For each of 19 films with (001) faces, the table records the work function and mean nearest-neighbour distance as calculated with PBE in VASP 6.6.1.

| crystal | crystal structure | film | work function (eV) | mean nearest-neighbour distance (Å) |
|---|---|---|---|---|
| LiO2(001) | Pnnm | 6.6 Å | 4.85 | 1.5693 |
| CaC2(001) | Cmcm | 7.1 Å | 2.15 | 1.7179 |
| VC(001) | rock salt | 18.8 Å | 4.27 | 2.0371 |
| Ti2NbN3(001) | Immm | 13.7 Å | 3.40 | 2.0998 |
| NiSi(001) | Pnma | 14.0 Å | 4.51 | 2.2840 |
| OsSi(001) | P2_13 | 9.6 Å | 4.89 | 2.3814 |
| AlNi(001) | – | 10 Å, Al at the surface | 3.81 | 2.4439 |
| CoSb2(001) | P2_1/c | 5.8 Å | 4.24 | 2.4629 |
| AlPd(001) | – | 7 Å, Al at the surface | 4.43 | 2.5607 |
| ZrSi(001) | Cmcm | 17.0 Å | 3.54 | 2.5841 |
| Al4In2Ni3(001) | – | 12 Å, In at the surface | 4.49 | 2.5960 |
| Ni3Bi4(001) | C2/m | 11.1 Å | 4.06 | 2.6039 |
| Mg3Ru2(001) | P4_132 | 7.0 Å | 3.82 | 2.6260 |
| WMo2(001) | Fmmm | 20.2 Å | 4.49 | 2.7106 |
| Pt(001) | fcc | 9.9 Å | 5.66 | 2.7757 |
| SnSb(001) | rock salt | 15.5 Å | 4.22 | 2.9994 |
| SnPbBi2(001) | – | 13 Å, Sn at the surface | 4.29 | 3.0898 |
| Mg(001) | fcc | 20.3 Å | 3.65 | 3.1789 |
| In(001) | fcc | 12.0 Å | 3.92 | 3.3874 |

- The work function ranges from 2.15 eV for CaC2(001) to 5.66 eV for Pt(001).
- Within this set, knowing the work function of a crystal says little about its mean nearest-neighbour distance.
- Close agreement in work function between LiO2(001) and OsSi(001) (4.85 eV against 4.89 eV) is not matched in mean nearest-neighbour distance, where the values are 1.5693 Å and 2.3814 Å.